## Computed formation energy, density and mean nearest-neighbour distance of crystals that contain antimony

Below you will find formation energy, density and mean nearest-neighbour distance of 15 crystals that contain antimony. The numbers come from PBE calculations run in Quantum ESPRESSO 7.5. The mean atomic mass column is worked out from the formula and is not an output of the calculations.

| crystal | structure | formation energy (eV/atom) | mean atomic mass (u) | density (g/cm³) | mean nearest-neighbour distance (Å) |
|---|---|---|---|---|---|
| LuSbN2F2 | P-4m2 | -1.58 | 60 | 7.790 | 2.096 |
| Li4NbBi2SbO12 | Imm2 | -1.45 | 43 | 4.559 | 1.943 |
| Bi4SbBrO4 | C2/m | -0.84 | 110 | 8.765 | 2.518 |
| Al3SbP2 | Imm2 | -0.44 | 44 | 3.108 | 2.431 |
| Al5SbAs3P | Imm2 | -0.43 | 51 | 3.518 | 2.486 |
| Al2GaSbAs2 | P3m1 | -0.30 | 66 | 4.242 | 2.518 |
| Ga3SbAsP | Imm2 | -0.26 | 73 | 4.901 | 2.493 |
| Al3Sb2As | Imm2 | -0.26 | 67 | 3.982 | 2.559 |
| GaIn2SbAs2 | P3m1 | -0.22 | 95 | 5.319 | 2.617 |
| In6SbAs4P | P3m1 | -0.20 | 95 | 5.241 | 2.669 |
| Ga3InSb3P | R3m | -0.15 | 90 | 5.178 | 2.568 |
| AlGa3InSb5 | R3m | -0.14 | 96 | 5.105 | 2.703 |
| AlGaIn2Sb4 | Pmm2 | -0.13 | 102 | 5.084 | 2.752 |
| NbSbTe8 | P422 | -0.08 | 124 | 5.853 | 2.948 |
| Cu2Sb | P4/nmm | 0.03 | 83 | 8.300 | 2.608 |

Sorting by mean nearest-neighbour distance mostly sorts by formation energy as well: crystals with a larger mean nearest-neighbour distance generally show a higher formation energy. AlGa3InSb5 goes against this: its mean nearest-neighbour distance is larger than that of Cu2Sb (2.703 Å against 2.608 Å), yet its formation energy is lower (-0.14 eV/atom against 0.03 eV/atom). Bi4SbBrO4 and Al5SbAs3P do not follow the trend either. The mean nearest-neighbour distance of Bi4SbBrO4 is larger (2.518 Å versus 2.486 Å), while its formation energy is lower (-0.84 eV/atom versus -0.43 eV/atom for Al5SbAs3P). Of all the crystals listed, Cu2Sb has the highest formation energy (0.03 eV/atom) and LuSbN2F2 the lowest (-1.58 eV/atom).